The table lists the change in volume per atom and distance to the site's neighbours of 9 point defects in crystals that contain antimony, calculated with SevenNet-l3i5 in SevenNet.

| crystal | crystal structure | defect | change in volume (%) | mean distance to neighbours (Å) |
|---|---|---|---|---|
| AgSbO3 | Fd-3m | Sn-doped, cell of 40 atoms | 0.228 | 2.075 |
| BSbO4 | I4_1/amd | 25% Mo | 0.284 | 2.083 |
| InSb | zinc blende | Cd-doped, cell of 32 atoms | -0.268 | 2.839 |
| Cu3SbS4 | I-42m | Bi-doped, cell of 32 atoms | 0.928 | 2.615 |
| Ga3Sb2P | Imm2 | 11.1% Te | 1.593 | 2.732 |
| IrSb3 | Im-3 | Ru-doped, cell of 32 atoms | -0.138 | 2.625 |
| Al2GaSb2As | P3m1 | Si-doped, cell of 24 atoms | -1.751 | 2.467 |
| Nb2BiSbS4 | P-3m1 | Cl-doped, cell of 32 atoms | 0.876 | 2.559 |
| Al2Ga3Sb5 | R3m | Zn-doped, cell of 30 atoms | -0.375 | 2.667 |

Across these crystals, distance to the site's neighbours and change in volume per atom vary without a clear connection.